We calculated the change in volume per atom and distance to the site's neighbours of 10 point defects in crystals that contain indium. The method was r2SCAN, and the program was VASP.

\begin{tabular}{lrrrr}
\hline
crystal & crystal structure & defect & change in volume (\%) & mean distance to neighbours (Å) \\
\hline
InS & Pnnm & 12.5\% Pb & -3.0 & 2.85 \\
In3AsP2 & Cm & 5.56\% Ru & -1.6 & 2.31 \\
InSb & zinc blende & Si-doped, cell of 32 atoms & -0.6 & 2.65 \\
AlInAsP & P3m1 & Zn-doped, cell of 36 atoms & -0.3 & 2.46 \\
InTl & R-3m & 6.25\% Cd & 0.2 & 3.37 \\
InP3 & R-3m & 4.17\% As & 0.6 & 2.32 \\
Sc2InN3 & I4/mmm & Ca-doped, cell of 30 atoms & 1.6 & 2.40 \\
GaInSb2 & Cm & 8.33\% Te & 1.7 & 2.85 \\
ScInN2 & P3m1 & Pb-doped, cell of 36 atoms & 2.7 & 2.32 \\
GaIn4Sb5 & R3m & 20\% Te & 3.9 & 2.94 \\
\hline
\end{tabular}

The change in volume per atom ranges from -3.0 % for InS with 12.5% Pb to 3.9 % for GaIn4Sb5 with 20% Te. We see no clear link between the distance to the site's neighbours and the change in volume per atom in these data.